# Table of volume per atom and density for crystals that contain silicon

Each of the 11 crystals that contain silicon below is given with its volume per atom and density. These were calculated with TPSS in VASP.

| crystal | structure | volume per atom (Å³) | density (g/cm³) |
|---|---|---|---|
| SiGe2Sn | Pmm2 | 25.7 | 4.73 |
| Pd4Si3Ge | P2_1/m | 15.0 | 8.04 |
| VSi2BiO8 | I-4m2 | 11.1 | 5.52 |
| VSi2 | P6_422 | 12.5 | 4.76 |
| Si2GeSnO8 | Imm2 | 9.4 | 5.51 |
| SiGe2Pb | P-4m2 | 26.8 | 5.89 |
| TiIrSi2 | Pmc2_1 | 14.0 | 8.76 |
| TiRuSi | Pnma | 14.3 | 6.84 |
| CoRuSi2 | P4/mmm | 11.5 | 7.81 |
| RuSi | CsCl type | 12.5 | 8.60 |
| MoSi2 | I4/mmm | 13.3 | 6.31 |

No clear link between density and volume per atom appears in these data. To get the density, divide the mean atomic mass in u by the volume per atom in Å³. Then multiply by 1.6605. The result is in g/cm³. The table can be split by whether the crystals contain germanium. The 4 that do have a mean volume per atom of 19.2 Å³. The others have a mean of 12.7 Å³.